## Calculated densities of states near the Fermi level of crystals of three elements

The table lists the densities of states near the Fermi level of 14 crystals of three elements, calculated with RPBE in VASP 6.6.1. The geometries come from an earlier relaxation with PBE. The mean atomic mass requires no calculation of the crystal. It follows from the formula alone.

| crystal | structure | mean atomic mass (u) | DOS within 0.2 eV of the Fermi level (states/eV per atom) |
|---|---|---|---|
| Pt4SiGe | P-6m2 | 146.84 | 0.445 |
| PdReAs | P31m | 122.52 | 0.863 |
| Ta2AsP | Imm2 | 116.95 | 0.137 |
| Ca2ZnBi2 | Ibam | 112.70 | 0.098 |
| HfNiGe2 | Pmc2_1 | 95.61 | 0.555 |
| PdMoGe | P-62m | 91.67 | 0.870 |
| TaCo6Mo | P4/mmm | 78.81 | 0.848 |
| SrCo2As2 | I4/mmm | 71.07 | 0.654 |
| Co4SiGe | P-6m2 | 56.07 | 1.016 |
| TiIrO4 | Cmmm | 50.68 | 0.395 |
| MgMnGe | P4/nmm | 50.62 | 0.575 |
| TiSiGe | C2/c | 49.53 | 0.375 |
| ZrTiSi4 | F222 | 41.91 | 0.357 |
| Si2GeC | Pmn2_1 | 35.20 | 0.110 |

Of the crystals in the table, Co4SiGe has the highest density of states near the Fermi level, 1.016 states/eV per atom, and Ca2ZnBi2 the lowest density of states near the Fermi level, 0.098 states/eV per atom. The mean atomic mass does not follow the density of states near the Fermi level in any recognisable way within this table.